Using VASP and rev-vdW-DF2, we calculated the formation energy, density and lattice parameter a of 15 crystals of space group P3m1 that contain carbon, and the table that follows lists them for each crystal.

```
crystal      formation energy (eV/atom)  density (g/cm³)  a (Å)
Si5GeSnC5                       -0.1031            4.170   3.09
Si4GeSn2C5                       0.1656            4.771   3.17
Zr3Si3Ge2C4                      0.0184            4.797   3.34
HfSi7Ge4C4                       0.1318            4.891   3.05
SiGe4C3                          0.7316            4.949   3.25
Ti2Ge2SnC                        0.1572            5.421   3.14
Si6Ge3Pb2C5                      0.3522            5.610   3.21
Zr3Ge2Sn3C4                      0.2014            5.837   3.68
SiSn4C3                          0.9086            6.207   3.53
TiPbC2                           0.6338            6.781   3.56
Si3Ge2Pb3C4                      0.7105            6.993   3.41
ZrPbCO                          -0.6500            7.146   3.75
Hf3Si3Ge2C4                      0.0002            7.199   3.32
Hf4Ge3Sn2C3                      0.2502            8.240   3.38
SiPb4C3                          1.2211            8.819   3.72
```

If you plot the lattice parameter a against the density, most points follow a rising trend, so a higher density usually means a larger lattice parameter a. Not every pair follows the trend. Compare Hf3Si3Ge2C4 and Zr3Ge2Sn3C4: the density is 7.199 g/cm³ for Hf3Si3Ge2C4 and 5.837 g/cm³ for Zr3Ge2Sn3C4, while the lattice parameter a is 3.32 Å and 3.68 Å, so here the lattice parameter a is smaller for the crystal whose density is higher.

If we split the table into the 11 crystals that contain germanium and the remaining ones, the mean lattice parameter a is 3.28 Å for the first group and 3.64 Å for the second. Consider the series SiGe4C3 3.25 Å, SiSn4C3 3.53 Å, SiPb4C3 3.72 Å, in which a single element is replaced by the next one down its group. The lattice parameter a grows at each step.